Computed shear modulus and transverse speed of sound across a set of crystals of space group Pm

Using LAMMPS, the shear modulus and transverse speed of sound of the 11 crystals of space group Pm collected in this table were computed with Stillinger-Weber.

| crystal | shear modulus (GPa) | transverse speed of sound (km/s) |
|---|---|---|
| Zn5Cd3S8 | 35.9 | 2.8 |
| Zn6Cd2TeSeS6 | 37.1 | 2.8 |
| Zn4TeSeS2 | 35.7 | 2.7 |
| Zn4TeSe2S | 33.7 | 2.6 |
| Zn5Hg3S8 | 28.5 | 2.2 |
| Zn5CdHg2Se8 | 26.6 | 2.1 |
| Zn2Hg2Se3S | 25.7 | 2.0 |
| ZnCd3Te4 | 20.4 | 1.9 |
| Zn5HgTe6 | 19.8 | 1.8 |
| Cd3Hg3Te4S2 | 19.9 | 1.7 |
| Hg4TeSeS2 | 19.1 | 1.5 |

In most cases, a higher transverse speed of sound goes together with a higher shear modulus. Compared with Cd3Hg3Te4S2, Zn5HgTe6 has a higher transverse speed of sound (1.8 km/s vs. 1.7 km/s) and still a lower shear modulus (19.8 GPa vs. 19.9 GPa), contrary to the trend.

With 37.1 GPa, Zn6Cd2TeSeS6 shows the highest shear modulus in the table, while the lowest shear modulus, 19.1 GPa, belongs to Hg4TeSeS2. Splitting the table into the 6 crystals that contain mercury and the rest gives mean values of shear modulus of 23.3 GPa and 32.6 GPa, respectively.